For 8 crystals that contain bismuth, the elastic constant C44, elastic constant C11, minimum optical phonon frequency and Debye temperature were calculated with SevenNet-0+D3(BJ), using SevenNet. The results are collected in the following table.

| crystal | structure | C44 (GPa) | C11 (GPa) | min. optical phonon at Γ (cm⁻¹) | elastic Debye temperature (K) |
|---|---|---|---|---|---|
| Ga4BiSb3 | P-4m2 | 17.9 | 68.32 | 38.71 | 172.0 |
| LiBiO3 | R-3 | 14.0 | 155.49 | 86.72 | 267.8 |
| KLiBi2O6 | R3 | 53.2 | 146.09 | 124.77 | 364.7 |
| NaHf2BiO6 | P4/mmm | 51.4 | 308.21 | -161.90 | 407.7 |
| LaGa2BiO6 | R3 | 62.1 | 259.13 | 102.73 | 412.4 |
| NaSn2BiO6 | P4/mmm | 63.7 | 282.11 | -145.09 | 461.6 |
| LiTi2BiO6 | P4/mmm | 48.0 | 324.52 | -262.51 | 511.6 |
| NaTi2BiO6 | Fm-3m | 71.5 | 329.88 | -241.84 | 549.6 |

The values of the elastic constant C11 spanned the range between Ga4BiSb3, with 68.32 GPa, and NaTi2BiO6, with 329.88 GPa. In most cases, a crystal with a higher Debye temperature than another also had a higher elastic constant C11. This did not hold for KLiBi2O6 and LiBiO3. The Debye temperature of KLiBi2O6 was higher (364.7 K against 267.8 K), while its elastic constant C11 was lower (146.09 GPa against 155.49 GPa). The 3 crystals that contain sodium had a mean elastic constant C11 of 306.73 GPa, the others one of 190.71 GPa. In the table of phonon frequencies, a negative entry stood for an imaginary frequency, and such a frequency showed that the structure was not stable in this form.